A comparison of density of states near the Fermi level, density and formation energy in crystals that contain oxygen

The table below lists the density of states near the Fermi level, density and formation energy of 11 crystals that contain oxygen. All values were calculated with PBEsol in the unnamed code.

| crystal | DOS within 0.2 eV of the Fermi level (states/eV per atom) | density (g/cm³) | formation energy (eV/atom) |
|---|---|---|---|
| ZrHfCO (R3m) | 0.28 | 10.17 | -1.87 |
| NdFeAsO (P4/nmm) | 1.95 | 7.83 | -1.80 |
| LaCrSbO (P4/nmm) | 0.43 | 6.85 | -1.56 |
| In2CdSnO6 (P-6m2) | 0.10 | 6.73 | -1.34 |
| SrLaNb2O6 (I-42m) | 0.36 | 6.54 | -2.90 |
| Ca2GaOsO6 (Fm-3m) | 0.33 | 6.34 | -2.02 |
| Sr2ZrRuO6 (P4/mmm) | 0.35 | 5.91 | -2.57 |
| SrSbO3 (cubic perovskite) | 0.14 | 5.89 | -2.00 |
| Sr2TiMoO6 (I4/m) | 0.31 | 5.72 | -2.88 |
| TiO (P-62m) | 0.15 | 5.27 | -2.72 |
| KScNb2O6 (Amm2) | 0.33 | 4.74 | -2.62 |

Crystals with a higher density mostly have a higher formation energy as well, although this is a tendency and not a strict rule. An exception is ZrHfCO: its density is higher than that of In2CdSnO6 (10.17 g/cm³ against 6.73 g/cm³), yet its formation energy is lower (-1.87 eV/atom against -1.34 eV/atom).